Outward shift of the neighbours and density of states near the Fermi level: values for boron vacancies

Calculations with PBE in VASP 6.6.1 supplied the outward shift of the neighbours and density of states near the Fermi level shown below for 10 boron vacancies.

| crystal | crystal structure | defect | mean outward shift of neighbours (Å) | DOS within 0.4 eV of the Fermi level (states/eV per atom) |
|---|---|---|---|---|
| CrWB8 | C2/m | B vacancy (site 1 of 4), cell of 29 atoms | 0.04 | 0.260 |
| ZrNb3B8 | P6/mmm | B vacancy (site 1 of 2), cell of 23 atoms | 0.03 | 0.243 |
| GaB5PN5 | P3m1 | B vacancy (site 1 of 5), cell of 47 atoms | 0.09 | 0.041 |
| TaB2 | P6/mmm | B vacancy, +0.75% biaxial strain in the (0001) plane, cell of 23 atoms | -0.01 | 0.268 |
| CrMoB8 | C2/m | B vacancy (site 2 of 4), cell of 29 atoms | 0.05 | 0.240 |
| TiB2 | P6/mmm | B vacancy, cell of 23 atoms | 0.03 | 0.271 |
| Zn3BN3 | P4/mmm | B vacancy, cell of 27 atoms | 0.36 | 0.278 |
| CoNiB2 | Amm2 | B vacancy (site 2 of 2), cell of 23 atoms | -0.03 | 0.517 |
| ScVB4 | Pmmm | B vacancy (site 1 of 2), cell of 23 atoms | 0.02 | 0.297 |
| NaPt3B | P6/mmm | B vacancy, cell of 29 atoms | -0.04 | 0.367 |

At one end of the range stands the B vacancy in Zn3BN3, with an outward shift of the neighbours of 0.36 Å. At the other stands the B vacancy in NaPt3B, with -0.04 Å. On the whole, the density of states near the Fermi level is lower where the outward shift of the neighbours is larger. The tendency does not hold for the B vacancy in Zn3BN3 and the B vacancy in ZrNb3B8. With an outward shift of the neighbours of 0.36 Å, the B vacancy in Zn3BN3 exceeds the B vacancy in ZrNb3B8 (0.03 Å), while its density of states near the Fermi level of 0.278 states/eV per atom is higher than the 0.243 states/eV per atom of the B vacancy in ZrNb3B8.